Effective electron mass, minimum optical phonon frequency and formation energy of crystals of space group R-3m

Below are 6 crystals of space group R-3m with their effective electron mass, minimum optical phonon frequency and formation energy, each calculated with r2SCAN using the unnamed code.

| crystal | electron mass (mₑ) | min. optical phonon at Γ (cm⁻¹) | formation energy (eV/atom) |
|---|---|---|---|
| Cs2Pb2O3 | 0.3 | 17 | -1.3836 |
| Ge3Sn3N8 | 0.2 | 134 | 0.0691 |
| ScAlN2 | 0.4 | 220 | -1.7346 |
| Na4HgAs2 | 0.2 | 32 | -0.5224 |
| Li2HCl | 0.5 | 202 | -1.1719 |
| GaIn4N5 | 0.1 | 73 | 0.0640 |

The highest formation energy belongs to Ge3Sn3N8, the lowest to ScAlN2. The formation energy tends to be lower where the effective electron mass is larger. One exception: Ge3Sn3N8 has a larger effective electron mass than GaIn4N5 (0.2 mₑ against 0.1 mₑ), while its formation energy is higher (0.0691 eV/atom against 0.0640 eV/atom).